Listed below are the density and volume per atom of 9 crystals of the WC type. The numbers come from calculations with PBE as the method and the unnamed code as the code. Mean atomic masses were worked out from the formulas and do not depend on the method of calculation.

| crystal | density (g/cm³) | mean atomic mass (u) | volume per atom (Å³) |
|---|---|---|---|
| BeB | 2.1 | 9.9 | 7.70 |
| CoSi | 6.4 | 43.5 | 11.31 |
| ZrH | 6.2 | 46.1 | 12.43 |
| AgB | 7.6 | 59.3 | 12.90 |
| CrW | 13.3 | 117.9 | 14.74 |
| TaOs | 19.0 | 185.6 | 16.19 |
| SnO | 5.9 | 67.4 | 18.95 |
| BaS | 4.3 | 84.7 | 32.83 |
| CsEu | 3.4 | 142.4 | 69.12 |

Of all crystals in the table, CsEu has the largest volume per atom, at 69.12 Å³, and BeB the smallest, at 7.70 Å³. Crystals with a larger volume per atom tend to have a higher mean atomic mass as well. SnO and CrW go against this tendency: SnO has the larger volume per atom (18.95 Å³ against 14.74 Å³), yet its mean atomic mass is lower, 67.4 u against 117.9 u.